**Table of effective electron mass, density, effective hole mass and volume per atom for crystals of space group Cmcm that contain oxygen**

The table lists effective electron mass, density, effective hole mass and volume per atom for 12 crystals of space group Cmcm that contain oxygen, calculated with r2SCAN in VASP.

```json
[
  {"crystal": "Hf3N2O3", "electron mass (mₑ)": 1.25, "density (g/cm³)": 9.206, "hole mass (mₑ)": 1.0, "volume per atom (Å³)": 13.8},
  {"crystal": "TaFeO4", "electron mass (mₑ)": 1.59, "density (g/cm³)": 6.407, "hole mass (mₑ)": 3.0, "volume per atom (Å³)": 13.0},
  {"crystal": "Y2HfO5", "electron mass (mₑ)": 0.53, "density (g/cm³)": 5.872, "hole mass (mₑ)": 1.7, "volume per atom (Å³)": 15.4},
  {"crystal": "Ag2SiO3", "electron mass (mₑ)": 0.69, "density (g/cm³)": 5.654, "hole mass (mₑ)": 1.2, "volume per atom (Å³)": 14.3},
  {"crystal": "Ca3Sn2O7", "electron mass (mₑ)": 0.43, "density (g/cm³)": 4.920, "hole mass (mₑ)": 1.8, "volume per atom (Å³)": 13.2},
  {"crystal": "SrBeO2", "electron mass (mₑ)": 0.53, "density (g/cm³)": 4.760, "hole mass (mₑ)": 1.4, "volume per atom (Å³)": 11.2},
  {"crystal": "CaZrO3", "electron mass (mₑ)": 0.66, "density (g/cm³)": 4.530, "hole mass (mₑ)": 1.0, "volume per atom (Å³)": 13.1},
  {"crystal": "CaTeO4", "electron mass (mₑ)": 0.51, "density (g/cm³)": 4.192, "hole mass (mₑ)": 3.1, "volume per atom (Å³)": 15.3},
  {"crystal": "MnSeO4", "electron mass (mₑ)": 0.48, "density (g/cm³)": 4.169, "hole mass (mₑ)": 1.1, "volume per atom (Å³)": 13.1},
  {"crystal": "TiAl2O5", "electron mass (mₑ)": 2.58, "density (g/cm³)": 3.717, "hole mass (mₑ)": 1.1, "volume per atom (Å³)": 10.2},
  {"crystal": "Na2SeO4", "electron mass (mₑ)": 0.56, "density (g/cm³)": 3.286, "hole mass (mₑ)": 3.2, "volume per atom (Å³)": 13.6},
  {"crystal": "K2SeOF4", "electron mass (mₑ)": 2.54, "density (g/cm³)": 3.204, "hole mass (mₑ)": 6.4, "volume per atom (Å³)": 16.1}
]
```

Effective electron mass spans from 0.43 mₑ for Ca3Sn2O7 to 2.58 mₑ for TiAl2O5. Volume per atom and effective electron mass are not clearly related here. TaFeO4 and Ca3Sn2O7 have nearly equal volume per atom (13.0 Å³, 13.2 Å³) but clearly different effective electron mass (1.59 mₑ, 0.43 mₑ).